### Crystals of space group R3 that contain oxygen: mean nearest-neighbour distance, band gap and effective electron mass

SIESTA was used with PBEsol to calculate mean nearest-neighbour distance, band gap and effective electron mass. The calculations cover 8 crystals of space group R3 that contain oxygen. The table below gives the results.

\begin{tabular}{lrrr}
\hline
crystal & mean nearest-neighbour distance (Å) & band gap (eV) & electron mass (mₑ) \\
\hline
LiSn2BiO6 & 2.114 & 1.697 & 1.18 \\
LiZr2BiO6 & 2.101 & 2.887 & 0.69 \\
Sc3BiO6 & 2.091 & 2.868 & 1.18 \\
MgHf2ZnO6 & 2.029 & 4.508 & 0.41 \\
Sc2AlInO6 & 1.980 & 3.337 & 0.45 \\
LiAlSn2O6 & 1.977 & 2.163 & 0.29 \\
LuAl2GaO6 & 1.933 & 4.009 & 0.35 \\
MgZnSi2O6 & 1.824 & 4.654 & 0.37 \\
\hline
\end{tabular}

As a rule, the effective electron mass is larger in crystals whose mean nearest-neighbour distance is larger. Compare LiAlSn2O6 with MgZnSi2O6. The mean nearest-neighbour distance is 1.977 Å for LiAlSn2O6 and 1.824 Å for MgZnSi2O6, so it is larger for LiAlSn2O6. The effective electron mass is 0.29 mₑ for LiAlSn2O6 and 0.37 mₑ for MgZnSi2O6, which is smaller for LiAlSn2O6. For LiZr2BiO6 the mean nearest-neighbour distance is 2.101 Å, and for Sc3BiO6 it is 2.091 Å. These are close. The effective electron mass is 0.69 mₑ and 1.18 mₑ, which is a clear difference.